The table lists minimum direct gaps for 13 crystals that contain aluminium, calculated with HSE06@PBE in GPAW 26.7.0. The crystal structures come from an earlier relaxation with PBE. Unlike the other values, the mean atomic mass follows directly from the formula.

| crystal | minimum direct gap (eV) | mean atomic mass (u) |
|---|---|---|
| Al4GaSbP4 (Cm) | 1.35 | 42 |
| AlGaIn4P6 (Pm) | 1.54 | 62 |
| Al4Ga3As6P (Cm) | 1.93 | 57 |
| AlGa2P3 (R3) | 2.24 | 43 |
| Al2Ga3InP6 (Pm) | 2.24 | 47 |
| KHf2AlS5O (Amm2) | 2.33 | 60 |
| InAlN2 (I-42d) | 2.36 | 42 |
| Al2GaN3 (Immm) | 3.92 | 28 |
| GaAlN2 (Pmn2_1) | 4.03 | 31 |
| Al3BiO6 (R3) | 4.06 | 39 |
| Al6Cd4SO12 (I-43m) | 4.32 | 36 |
| Al3BN4 (P3m1) | 5.45 | 18 |
| YAlO3 (R-3c) | 7.01 | 33 |

Crystals with a higher mean atomic mass tend to have a smaller minimum direct gap. Compare KHf2AlS5O with Al4GaSbP4: the mean atomic mass of KHf2AlS5O is higher at 60 u (against 42 u), but its minimum direct gap of 2.33 eV is larger than the 1.35 eV of Al4GaSbP4. Another case: Al6Cd4SO12 shows a higher mean atomic mass than Al2GaN3 does (36 u and 28 u), and still its minimum direct gap, at 4.32 eV, is larger than the 3.92 eV of Al2GaN3. Of all entries, Al4GaSbP4 shows the smallest minimum direct gap, 1.35 eV, and YAlO3 the largest minimum direct gap, 7.01 eV.